A comparison of density of states near the Fermi level and work function across films with (100) faces

The density of states near the Fermi level and work function shown below were computed for 17 films with (100) faces using r2SCAN in the unnamed code. The structures used here had previously been relaxed with PBEsol.

\begin{tabular}{lrrrr}
\hline
crystal & crystal structure & film & DOS within 0.2 eV of the Fermi level (states/eV per atom) & work function (eV) \\
\hline
La2InNi2(100) & P4/mbm & 11.3 Å & 0.742 & 2.583 \\
Ti5NbN6(100) & C2/m & 9.0 Å & 0.428 & 3.143 \\
CaSb2(100) & Cmcm & 11.4 Å & 0.451 & 3.772 \\
TiNbO4(100) & I-4m2 & 3.9 Å & 0.329 & 3.837 \\
TiW2(100) & Fmmm & 6.3 Å & 1.183 & 3.868 \\
Hf3Ge2(100) & P4/mbm & 10.6 Å & 0.751 & 3.874 \\
SnSb(100) & I-4m2 & 11.9 Å & 0.424 & 4.283 \\
ScVSn2(100) & Pmn2\_1 & 4.2 Å & 0.714 & 4.371 \\
NiPdGe2(100) & Pmn2\_1 & 5.2 Å & 0.411 & 4.457 \\
Al2NiPt(100) & P2\_1 & 14.2 Å & 0.252 & 4.488 \\
GaPd2Sb(100) & Pmn2\_1 & 7.4 Å & 0.419 & 4.645 \\
TiIrSi2(100) & Pmn2\_1 & 3.9 Å & 0.878 & 4.759 \\
NiGe(100) & Pnma & 8.0 Å & 0.550 & 4.774 \\
CoNiSiGe(100) & P2\_1 & 4.5 Å & 0.645 & 4.778 \\
IrRu(100) & C2/m & 13.2 Å & 1.010 & 5.275 \\
Rb2AgPdF6(100) & I4/mmm & 9.2 Å & 0.331 & 5.376 \\
PdPt4(100) & C2/m & 4.0 Å & 1.742 & 5.700 \\
\hline
\end{tabular}

Within this table, the density of states near the Fermi level and the work function show no clear relation to each other.